## Crystals of three elements compared by shear modulus, effective electron mass and bulk modulus

Values: shear modulus, effective electron mass and bulk modulus of 7 crystals of three elements, obtained from PBEsol+U calculations run in the unnamed code.

```
crystal	structure	shear modulus (GPa)	electron mass (mₑ)	bulk modulus (GPa)
TiSiO4	Cmmm	150	0.9	257
ScAuO2	R-3m	44	0.4	150
ScAgO2	R-3m	40	0.6	138
SnSiO4	F-43m	22	0.5	110
LiCuS	half-Heusler	44	0.2	72
Zn2TeSe	P3m1	25	0.1	55
MgZnSe2	P3m1	19	0.1	54
```

Mean effective electron mass: 0.6 mₑ for the 4 crystals that contain oxygen, 0.1 mₑ for the rest. The effective electron mass mostly rises with the bulk modulus: a higher bulk modulus tends to come with a larger effective electron mass. Compare ScAuO2 and ScAgO2: the bulk modulus is 150 GPa against 138 GPa, so higher for ScAuO2, but the effective electron mass of ScAuO2, 0.4 mₑ, is smaller than the 0.6 mₑ of ScAgO2.